The table lists the surface energy and mean nearest-neighbour distance of 9 films with (110) faces, all calculated with PET-OMAD-S in UPET.

| crystal | crystal structure | film | surface energy (J/m²) | mean nearest-neighbour distance (Å) |
|---|---|---|---|---|
| Mo(110) | bcc | 11.1 Å | 3.0 | 2.650 |
| TaTe4(110) | P4/mcc | 9.2 Å | 0.2 | 2.829 |
| Hf5CN4(110) | I4/m | 15.3 Å | 2.2 | 2.186 |
| ZrHf4C5(110) | C2/m | 12.3 Å | 3.7 | 2.201 |
| TiSiGe(110) | Fdd2 | 6.4 Å | 1.8 | 2.555 |
| ZrTi2CN2(110) | I4/mmm | 6.6 Å | 1.3 | 2.090 |
| WMoSi4(110) | P4/mmm | 4.6 Å | 2.2 | 2.511 |
| Lu2Si2O7(110) | C2/m | 5.3 Å | 0.9 | 1.730 |
| Pb2SeS(110) | P4/mmm | 9.0 Å | 0.3 | 2.911 |

The highest surface energy in the table, 3.7 J/m², was found for ZrHf4C5(110). The lowest, 0.2 J/m², was found for TaTe4(110). Sorting the crystals by mean nearest-neighbour distance did not bring the surface energies into any clear order. Hf5CN4(110) and ZrHf4C5(110) had nearly the same mean nearest-neighbour distance, 2.186 Å and 2.201 Å, but clearly different surface energies, 2.2 J/m² and 3.7 J/m².